Minimum direct gaps, calculated for crystals that contain selenium

This brief covers 11 crystals that contain selenium. Their minimum direct gaps were calculated with WC, run in FLEUR. All structures were relaxed with HSE06 before these calculations. The mean atomic mass is not a calculated result but follows from the formula.

```
crystal         structure  mean atomic mass (u)  minimum direct gap (eV)
CdCu2SiSe2S2         Fmm2                 61.21                      0.6
Al2CuAsSe2          I-4m2                 58.40                      0.6
CdSnPb2Se4            R3m                120.18                      0.2
SrCuSeF            P4/nmm                 62.28                      1.1
MgCuAgSiSe4           I-4                 67.46                      0.6
Zn2SeO              P-4m2                 56.43                      0.3
MgSe          zinc blende                 51.64                      2.5
Ga3CuP2Se2          P-4m2                 61.58                      0.3
MgCdSe2             P-4m2                 73.66                      1.3
CuBSe2              I-42d                 58.07                      1.4
Ba5TeSe4             I4/m                113.01                      1.9
```

No clear link between the mean atomic mass and the minimum direct gap appears in these data. Crystals that contain magnesium (3 in the table) average 1.5 eV in minimum direct gap, and the rest 0.8 eV.